I ran r2SCAN calculations in VASP 6.6.1 for 6 crystals of space group P6_3/mmc that contain nitrogen, and the table collects their band gap, Poisson's ratio and lattice parameter a.

| crystal | band gap (eV) | Poisson's ratio | a (Å) |
|---|---|---|---|
| ScN | 0.81 | 0.308 | 3.7231 |
| YN | 1.12 | 0.323 | 4.0190 |
| MoN2 | 1.24 | 0.244 | 2.9147 |
| WN2 | 1.42 | 0.242 | 2.9144 |
| GaN | 1.84 | 0.272 | 3.3127 |
| AlN | 4.09 | 0.248 | 3.2917 |

Whether I sort by Poisson's ratio or by lattice parameter a, the crystals come out in the same order. The highest Poisson's ratio in the table belongs to YN (0.323), the lowest to WN2 (0.242).